SIESTA calculations at the vdW-DF level supplied the minimum direct gaps of the 13 crystals of four elements collected here. The structures themselves come from an earlier relaxation with PBEsol. Unlike the other columns, the mean atomic mass comes straight from the formula rather than from the calculations.

```
crystal	structure	minimum direct gap (eV)	mean atomic mass (u)
MgZn2CdO4	Amm2	1.0	41
YNbPb2O6	Amm2	3.2	69
MgHfTiO5	Amm2	3.2	41
BaHfAl2O6	R32	3.4	47
Rb2AgAsO4	P2_1/m	1.7	52
LaNbPb2O6	Amm2	2.9	74
KLaHf2O6	P4/mmm	3.8	63
Ba2ZrTiO6	P4/mmm	2.4	51
Li2BeSiO4	C222_1	6.1	14
Rb2AgSbO4	P2_1/m	1.3	58
Li2TaAsO6	R3	3.2	37
Li2TaVO6	R3	2.5	34
Ba2ZrSnO6	P4/mmm	3.6	58
```

As far as this table goes, mean atomic mass and minimum direct gap appear unrelated. At the top stands Li2BeSiO4, whose minimum direct gap of 6.1 eV is the largest in the table. At the other end lies MgZn2CdO4, at 1.0 eV. Splitting the table helps: the 3 entries that contain lithium average 3.9 eV in minimum direct gap, the remaining ones 2.6 eV.